This table gives calculated volume per atom and maximum atomic spin moment for 11 crystals of three elements. The method is PBE, and the calculations were done in VASP 6.6.1.

```json
[
  {"crystal": "GdPd2P2 (I4/mmm)", "volume per atom (Å³)": 16.9, "max. spin moment of an atom (μB)": 6.73},
  {"crystal": "Y4FePb12 (Im-3m)", "volume per atom (Å³)": 28.8, "max. spin moment of an atom (μB)": 2.38},
  {"crystal": "Ti2Fe9W (R3m)", "volume per atom (Å³)": 12.4, "max. spin moment of an atom (μB)": 2.04},
  {"crystal": "Nb2FeCo3 (P6_3/mmc)", "volume per atom (Å³)": 12.9, "max. spin moment of an atom (μB)": 1.80},
  {"crystal": "Ti4CoGe7 (I-4m2)", "volume per atom (Å³)": 15.8, "max. spin moment of an atom (μB)": 1.02},
  {"crystal": "Ni3Mo2P (P6_3/mmc)", "volume per atom (Å³)": 12.0, "max. spin moment of an atom (μB)": 0.12},
  {"crystal": "Ta4Ni2C (Fd-3m)", "volume per atom (Å³)": 14.2, "max. spin moment of an atom (μB)": 0.00},
  {"crystal": "Zr3ZnNi2 (Fd-3m)", "volume per atom (Å³)": 17.0, "max. spin moment of an atom (μB)": 0.00},
  {"crystal": "Ca3Co2Ge3 (Cmcm)", "volume per atom (Å³)": 20.0, "max. spin moment of an atom (μB)": 0.00},
  {"crystal": "V3Ag3B (Fd-3m)", "volume per atom (Å³)": 15.1, "max. spin moment of an atom (μB)": 0.00},
  {"crystal": "Cd4NiCu (P6_222)", "volume per atom (Å³)": 18.4, "max. spin moment of an atom (μB)": 0.00}
]
```

Knowing the volume per atom of a crystal here says little about its maximum atomic spin moment. The volume per atom alone does not settle the maximum atomic spin moment. GdPd2P2 and Zr3ZnNi2 are close in volume per atom (16.9 Å³, 17.0 Å³) yet differ clearly in maximum atomic spin moment (6.73 μB, 0.00 μB).